The table lists the mean nearest-neighbour distance, ionisation energy and surface energy of 10 films with (010) faces, which we calculate with r2SCAN in VASP.

```
crystal         crystal structure    film  mean nearest-neighbour distance (Å)  ionisation energy (eV)  surface energy (J/m²)
NaNO2(010)                   Imm2   8.1 Å                               1.5374                   6.532                    0.5
GeSnN2(010)                  Ima2   3.8 Å                               1.8618                   5.147                    1.2
Al5SbAs3P(010)                 Cm   8.1 Å                               2.4173                   5.593                    0.8
Al3Ga2P5(010)                  Cm   5.8 Å                               2.3325                   5.764                    1.1
ZnSiAsP(010)                   Cc  11.6 Å                               2.2965                   5.601                    0.9
Cd5HgS6(010)                   Cm  18.9 Å                               2.5178                   6.088                    0.4
YScInN3(010)                 Imm2   9.4 Å                               2.2768                   3.952                    1.1
Sc4InN5(010)                 Immm   4.5 Å                               2.1695                   3.953                    1.2
AlIn2P3(010)                   Cc   3.5 Å                               2.3860                   5.736                    0.6
In3AsPN(010)                   Cm   8.1 Å                               2.2754                   5.321                    0.7
```

Crystals with a higher ionisation energy mostly have a lower surface energy. An exception is Al3Ga2P5(010), whose ionisation energy of 5.764 eV is higher than that of In3AsPN(010) (5.321 eV), while its surface energy, 1.1 J/m², is higher than that of In3AsPN(010), 0.7 J/m². Splitting the table, we find a mean ionisation energy of 4.740 eV for the 4 crystals that contain indium and of 5.787 eV for all others. An ionisation energy of 5.764 eV for Al3Ga2P5(010) and 5.736 eV for AlIn2P3(010) puts the two close together, but the surface energy sets them apart: 1.1 J/m² against 0.6 J/m².